Using the unnamed code with r2SCAN+rVV10, we calculated the density of states near the Fermi level, volume per atom and density of 16 crystals of space group P4mm. The table summarises these values.

```
crystal,DOS within 0.2 eV of the Fermi level (states/eV per atom),volume per atom (Å³),density (g/cm³)
Nb2V2CN3,0.70,9.87,7.185
Ti2Nb2CN3,0.40,10.25,6.799
Hf2Nb2CN3,0.32,11.31,10.949
Zr2Nb2CN3,0.33,11.50,7.625
Al3NiIrRu,0.25,12.75,9.397
Al3NiPtRu,0.27,13.04,9.249
TiTaNbRu3,0.72,15.22,11.360
TaNbRu3W,0.79,15.45,13.633
HfTaNbRu3,0.77,15.99,13.078
InCuCl2F2,0.20,16.25,4.892
ZnGeSe2,0.18,23.66,5.192
CdGeSe2,0.20,23.88,5.961
CdSnSe2,0.13,27.21,5.935
CdPbSe2,0.12,27.65,7.169
GeSnTe2,0.34,30.53,6.072
CdSnTe2,0.27,32.77,6.161
```

- Among these crystals, TaNbRu3W has the highest density of states near the Fermi level, at 0.79 states/eV per atom, and CdPbSe2 the lowest density of states near the Fermi level, at 0.12 states/eV per atom.
- There is a general tendency for the density of states near the Fermi level to be higher in crystals whose density is higher.
- Not every pair follows this. Although Al3NiIrRu has a higher density than Ti2Nb2CN3 (9.397 g/cm³ against 6.799 g/cm³), its density of states near the Fermi level is lower (0.25 states/eV per atom against 0.40 states/eV per atom).